Summary: density, band gap, lattice parameter c and mean nearest-neighbour distance of crystals of space group I-42m that contain tellurium

Using CP2K with PBE, I calculated the density, band gap, lattice parameter c and mean nearest-neighbour distance of 8 crystals of space group I-42m that contain tellurium, and these are the values.

```
crystal     density (g/cm³)  band gap (eV)   c (Å)  mean nearest-neighbour distance (Å)
CdCu2PbTe4              6.1            0.0  12.764                               2.6992
CdCu2SnTe4              5.7            0.0  12.587                               2.6833
Li3SbTe4                4.2            0.6  12.346                               2.7352
TiCdCu2Te4              5.5            0.2  12.335                               2.6601
Mg4TeSe2S               3.1            2.2  12.104                               2.5714
CdCu2SiTe4              5.5            0.3  12.059                               2.6350
Li3AsTe4                4.1            0.5  11.762                               2.6766
Li3PTe4                 3.9            0.8  11.478                               2.6092
```

Crystals with a higher density mostly have a smaller band gap. One exception is Li3SbTe4: its density is higher than that of Li3AsTe4 (4.2 g/cm³ against 4.1 g/cm³), yet its band gap is larger (0.6 eV against 0.5 eV). Taking the 4 crystals that contain cadmium separately, I get a mean density of 5.7 g/cm³. The other crystals average 3.8 g/cm³.